# Crystals of two elements: calculated Fermi velocity, density and mean nearest-neighbour distance

This table gathers calculated values of the Fermi velocity, density and mean nearest-neighbour distance for 6 crystals of two elements. All of them come from LDA calculations run in VASP 6.6.1.

| crystal | structure | mean Fermi velocity (×10⁵ m/s) | density (g/cm³) | mean nearest-neighbour distance (Å) |
|---|---|---|---|---|
| Ti2Pd | I4/mmm | 4.150 | 7.4 | 2.685 |
| VAl3 | I4/mmm | 2.147 | 3.9 | 2.623 |
| CaGe2 | P6/mmm | 7.827 | 4.7 | 2.729 |
| GdAu | CsCl type | 4.205 | 13.2 | 3.071 |
| HfZn3 | Cu3Au type | 4.924 | 10.2 | 2.779 |
| VSi | rock salt | 3.637 | 4.7 | 2.400 |

The two properties tend to move together: where the mean nearest-neighbour distance is larger, the Fermi velocity is usually higher too. The comparison between GdAu and CaGe2 departs from this pattern, since GdAu has the larger mean nearest-neighbour distance, 3.071 Å against 2.729 Å, while its Fermi velocity is lower, 4.205 ×10⁵ m/s against 7.827 ×10⁵ m/s. The highest Fermi velocity in this set belongs to CaGe2 (7.827 ×10⁵ m/s), and the lowest Fermi velocity belongs to VAl3 (2.147 ×10⁵ m/s).